Calculated distance to the site's neighbours and density of states near the Fermi level of point defects in crystals that contain nitrogen

Listed below are 15 point defects in crystals that contain nitrogen together with their distance to the site's neighbours and density of states near the Fermi level. Each value is the result of an r2SCAN calculation performed in the unnamed plane-wave code.

```
crystal     crystal structure                      defect  mean distance to neighbours (Å)  DOS within 0.4 eV of the Fermi level (states/eV per atom)
TaWN2                    Pmm2                     16.7% C                            2.199                                                      0.302
Al5GaAs3N3               P3m1  Ge-doped, cell of 48 atoms                            2.381                                                      0.090
Nb4CN                  P2_1/m                    12.5% Hf                            2.251                                                      0.387
ZrN                 rock salt  Ti-doped, cell of 32 atoms                            2.243                                                      0.322
Ti2GaN               P6_3/mmc  Zn-doped, cell of 32 atoms                            2.886                                                      0.412
HfN                 rock salt  Zr-doped, cell of 54 atoms                            2.303                                                      0.280
B7P2N5                    R3m                    3.57% Si                            1.778                                                      0.087
ZrTiN2                   R-3m                      25% Hf                            2.226                                                      0.357
WN                   wurtzite  Ta-doped, cell of 36 atoms                            2.073                                                      0.632
HfNb3Mo2N6               P3m1                     4.17% O                            2.293                                                      0.411
TiN                 rock salt                    12.5% Pd                            2.260                                                      0.519
Ti7C3N4                   R3m                       25% S                            2.514                                                      0.358
ZrMoN2                  P-6m2                     8.33% W                            2.104                                                      0.395
Hf5C3N2                  R-3m   S-doped, cell of 30 atoms                            2.509                                                      0.214
NbN                   WC type                      25% Zn                            2.254                                                      0.430
```

Sorting the crystals by distance to the site's neighbours does not bring out any consistent trend in the density of states near the Fermi level.